### Computed maximum lasting d-shell moment, maximum instantaneous d-shell moment and band gap for crystals of space group P4_2/mnm that contain oxygen

This report covers 6 crystals of space group P4_2/mnm that contain oxygen. Their maximum lasting d-shell moment, maximum instantaneous d-shell moment and band gap were obtained from PBEsol+DMFT calculations carried out in w2dynamics and are given in the following table. Prior to these calculations, the crystal structures had been relaxed with r2SCAN. DMFT describes the paramagnet at 600 K.

| crystal | max. lasting moment of a d shell (μB) | max. instantaneous moment of a d shell (μB) | band gap (eV) |
|---|---|---|---|
| V2WO6 | 1.91 | 2.15 | 0.7 |
| Ta2NiO6 | 1.86 | 1.90 | 3.5 |
| MoO2 | 1.63 | 2.12 | 0.0 |
| Ta2CuO6 | 0.91 | 0.97 | 3.4 |
| VO2 | 0.66 | 1.57 | 0.0 |
| Rh2WO6 | 0.00 | 1.06 | 0.7 |

Crystals with a larger maximum lasting d-shell moment tend to have a larger maximum instantaneous d-shell moment as well, although the relation is not strict. Ta2NiO6 and MoO2 form an exception: the larger maximum lasting d-shell moment belongs to Ta2NiO6 (1.86 μB, compared with 1.63 μB), whereas its maximum instantaneous d-shell moment (1.90 μB) is smaller than that of MoO2 (2.12 μB). Among all entries, the maximum lasting d-shell moment is largest for V2WO6, with 1.91 μB, and smallest for Rh2WO6, with 0.00 μB.